Survey of crystals of four elements: shear modulus and band gap

Below are 10 crystals of four elements with their shear modulus and band gap. Every value comes from a PBEsol calculation in VASP 6.6.1.

```
crystal,structure,shear modulus (GPa),band gap (eV)
Cs2NaBiCl6,Fm-3m,10.2,3.666
GaIn2SbAs2,I-4m2,26.0,0.000
Mg3Cd3Se5S,P3m1,14.9,1.234
GaInCu2Te4,I-4,23.4,0.211
NbVBi2O8,I-4m2,34.1,2.606
MgHgTeSe,P3m1,12.0,0.000
ScCuTeS,Pmm2,37.4,0.000
NbW2MoSi8,Cmmm,167.3,0.000
Ba2Mg4Sb3As,Cm,27.4,0.760
Y2VAsO8,I-4m2,53.8,3.428
```

In this table, the band gap and the shear modulus show no clear relation. Of all entries, NbW2MoSi8 shows the highest shear modulus and Cs2NaBiCl6 the lowest shear modulus.